Results for crystals that contain rhenium: shear modulus, minimum optical phonon frequency, mean nearest-neighbour distance and bulk modulus

Below are shear modulus, minimum optical phonon frequency, mean nearest-neighbour distance and bulk modulus for 7 crystals that contain rhenium. These are calculated values, obtained with MACE-MPA-0 in MACE.

| crystal | shear modulus (GPa) | min. optical phonon at Γ (cm⁻¹) | mean nearest-neighbour distance (Å) | bulk modulus (GPa) |
|---|---|---|---|---|
| ReMo4 (C2/m) | 112.70 | 107 | 2.710 | 309.2 |
| ReMoO5 (Cc) | 53.46 | 79 | 1.897 | 120.4 |
| CrRe2 (P-3m1) | 63.80 | 60 | 2.649 | 234.8 |
| ReWO6 (Pmma) | 114.05 | 31 | 1.904 | 211.2 |
| AlRe3 (R-3m) | 71.68 | −39 | 2.652 | 322.1 |
| Re2MoO9 (Cmmm) | 94.04 | −93 | 1.897 | 162.2 |
| Sr2MgReS6 (Fm-3m) | 6.30 | −100 | 2.577 | 57.0 |

Crystals with a larger mean nearest-neighbour distance mostly have a higher bulk modulus as well. Compare Sr2MgReS6 with Re2MoO9. The mean nearest-neighbour distance is 2.577 Å for Sr2MgReS6 and 1.897 Å for Re2MoO9. The bulk modulus is 57.0 GPa for Sr2MgReS6 and 162.2 GPa for Re2MoO9, so Sr2MgReS6 has the lower bulk modulus despite its larger mean nearest-neighbour distance. Phonon frequencies are listed in the table. Any negative value denotes an imaginary frequency. This indicates that the structure is unstable in its present form.